# A table of volume per atom, effective hole mass, shear modulus and effective electron mass for crystals of three elements

In the table that follows, each of 11 crystals of three elements is listed with its volume per atom, effective hole mass, shear modulus and effective electron mass, as calculated in SIESTA with PBE.

| crystal | structure | volume per atom (Å³) | hole mass (mₑ) | shear modulus (GPa) | electron mass (mₑ) |
|---|---|---|---|---|---|
| Al2GaAs3 | I-4m2 | 24.1 | 0.16 | 40.0 | 0.1 |
| Zn4SeS3 | P-43m | 20.9 | 0.34 | 27.9 | 0.2 |
| YInN2 | R-3m | 14.0 | 0.63 | 76.0 | 0.2 |
| Cs4I3Br | Im-3m | 45.9 | 0.91 | 8.7 | 0.3 |
| Cs4I3Cl | Im-3m | 45.0 | 0.88 | 8.1 | 0.3 |
| Al2AsP | R3m | 22.5 | 0.27 | 43.1 | 0.3 |
| LiAg3I4 | C2/m | 29.3 | 0.55 | 11.8 | 0.3 |
| Cs4ICl3 | Im-3m | 38.8 | 0.95 | 8.9 | 0.4 |
| ZnGeN2 | R-3m | 10.0 | 0.62 | 111.3 | 0.4 |
| CsGaF4 | I-4m2 | 21.4 | 5.55 | 5.5 | 0.7 |
| ZrSO | P2_13 | 15.8 | 0.64 | 51.6 | 1.0 |

The volume per atom and the shear modulus tend to move in opposite directions: where the volume per atom is larger, the shear modulus is usually lower. A case that runs against it is LiAg3I4, whose volume per atom of 29.3 Å³ exceeds the 21.4 Å³ of CsGaF4, while its shear modulus of 11.8 GPa is higher than the value for CsGaF4, 5.5 GPa. Likewise, Al2AsP has a larger volume per atom than Zn4SeS3 (22.5 Å³ versus 20.9 Å³), but its shear modulus is higher, with 43.1 GPa for Al2AsP compared with 27.9 GPa for Zn4SeS3. The shear modulus ranges from 5.5 GPa for CsGaF4 up to 111.3 GPa for ZnGeN2. The 4 crystals that contain caesium have a mean shear modulus of 7.8 GPa, while the others average 51.7 GPa.